## Densities of states near the Fermi level for a set of crystals of three elements

Listed: densities of states near the Fermi level of 11 crystals of three elements, computed with WC in Quantum ESPRESSO. A separate PBE relaxation preceded these calculations. The mean atomic mass is not a calculated result. It follows from the formula.

| crystal | structure | mean atomic mass (u) | DOS within 0.2 eV of the Fermi level (states/eV per atom) |
|---|---|---|---|
| TaNiSi4 | F222 | 58.7 | 0.67 |
| Zr3TaN4 | R-3m | 63.8 | 0.35 |
| TaNbN2 | Pmmn | 75.5 | 0.43 |
| K2NCl | P-6m2 | 31.9 | 0.73 |
| Al4Ni3Pt | R3 | 59.9 | 0.27 |
| Li2TaTe2 | P-4m2 | 90.0 | 0.78 |
| TiWN2 | R-3m | 64.9 | 0.54 |
| Pt2GePb | Pmn2_1 | 167.5 | 0.38 |
| Ni3PdSi2 | P-3m1 | 56.4 | 0.55 |
| HfTiSi4 | Amm2 | 56.4 | 0.24 |
| Ta3Mo2C5 | Immm | 79.5 | 0.45 |

Li2TaTe2 has the highest density of states near the Fermi level in the table, at 0.78 states/eV per atom. HfTiSi4 has the lowest, at 0.24 states/eV per atom. The mean atomic mass and the density of states near the Fermi level vary independently of each other in this set, as far as can be seen.